## Calculated net spin moment per atom, Poisson's ratio and Debye temperature of crystals of space group Amm2

Listed here are 6 crystals of space group Amm2 together with their net spin moment per atom, Poisson's ratio and Debye temperature. All values were obtained from PBEsol calculations carried out in the unnamed code.

```json
[
  {"crystal": "VMnB2", "net moment per atom (μB)": 0.333, "Poisson's ratio": 0.2097, "elastic Debye temperature (K)": 912},
  {"crystal": "V2CrRh5", "net moment per atom (μB)": 0.232, "Poisson's ratio": 0.2801, "elastic Debye temperature (K)": 497},
  {"crystal": "Ti2Al5Ag", "net moment per atom (μB)": 0.012, "Poisson's ratio": 0.2671, "elastic Debye temperature (K)": 495},
  {"crystal": "CoRh", "net moment per atom (μB)": 0.968, "Poisson's ratio": 0.3038, "elastic Debye temperature (K)": 454},
  {"crystal": "Al3Fe2Ni3", "net moment per atom (μB)": 0.527, "Poisson's ratio": 0.3495, "elastic Debye temperature (K)": 442},
  {"crystal": "Ti3Ag5", "net moment per atom (μB)": 0.283, "Poisson's ratio": 0.3640, "elastic Debye temperature (K)": 273}
]
```

Crystals with a higher Poisson's ratio generally have a lower Debye temperature. The tendency does not hold for V2CrRh5 and Ti2Al5Ag: V2CrRh5 has the higher Poisson's ratio of the two, 0.2801 against 0.2671, but its Debye temperature, 497 K, is higher than that of Ti2Al5Ag, 495 K. Of the crystals listed, Ti3Ag5 has the highest Poisson's ratio, at 0.3640, and VMnB2 has the lowest, at 0.2097.